Films that contain nitrogen: electron affinity, band gap, ionisation energy and surface energy

This table lists the electron affinity, band gap, ionisation energy and surface energy of 9 films that contain nitrogen, calculated with PBEsol in VASP 6.6.1.

\begin{tabular}{lrrrrrr}
\hline
crystal & crystal structure & film & electron affinity (eV) & band gap (eV) & ionisation energy (eV) & surface energy (J/m²) \\
\hline
InN(11-20) & wurtzite & 8.8 Å & 5.0 & 0.4 & 5.39 & 1.452 \\
AlIn2N3(010) & Imm2 & 10.2 Å & 4.5 & 0.7 & 5.16 & 1.654 \\
Al2GaP2N(100) & Imm2 & 9.0 Å & 4.4 & 0.8 & 5.21 & 0.939 \\
TaNO(110) & P2\_1/c & 3.5 Å & 4.1 & 1.7 & 5.74 & 1.453 \\
LaVN2F2(110) & Imma & 10.7 Å & 4.0 & 1.5 & 5.48 & 0.601 \\
B2PN(11-20) & P3m1 & 7.2 Å & 4.0 & 0.9 & 4.91 & 0.173 \\
AlN(10-10) & wurtzite & 10.8 Å & 3.0 & 2.7 & 5.72 & 2.328 \\
YSc3InN5(110) & I4mm & 6.9 Å & 2.7 & 0.8 & 3.57 & 1.089 \\
MgSiN2(100) & Pna2\_1 & 10.6 Å & 2.6 & 2.2 & 4.83 & 2.034 \\
\hline
\end{tabular}

As a tendency, the band gap is smaller for crystals whose electron affinity is larger. The tendency does not hold for TaNO(110) and YSc3InN5(110). Although the electron affinity of TaNO(110) is larger (4.1 eV compared with 2.7 eV), its band gap, 1.7 eV, is larger than that of YSc3InN5(110), 0.8 eV.